## A table of minimum direct gaps for crystals that contain hafnium

For 7 crystals that contain hafnium, the table gives the minimum direct gaps. These are calculated values, obtained with LAK in VASP. The structures used here come from an earlier relaxation with r2SCAN. The mean atomic mass is not a result of the calculations. It follows directly from the formula.

| crystal | structure | minimum direct gap (eV) | mean atomic mass (u) |
|---|---|---|---|
| HfO2 | P2_1/c | 4.870 | 70.2 |
| ZrHfS4 | Cmmm | 0.787 | 66.3 |
| Hf2TiPb3O9 | P4/mmm | 2.291 | 78.0 |
| ZrHf3O8 | Pmmm | 4.117 | 62.9 |
| Zr3HfSe8 | P-43m | 0.959 | 90.3 |
| HfSnO4 | I4_1md | 3.282 | 60.2 |
| BaSrHf2O6 | Imm2 | 4.709 | 67.8 |

Sorting the crystals by mean atomic mass does not put them in any recognizable order of minimum direct gap.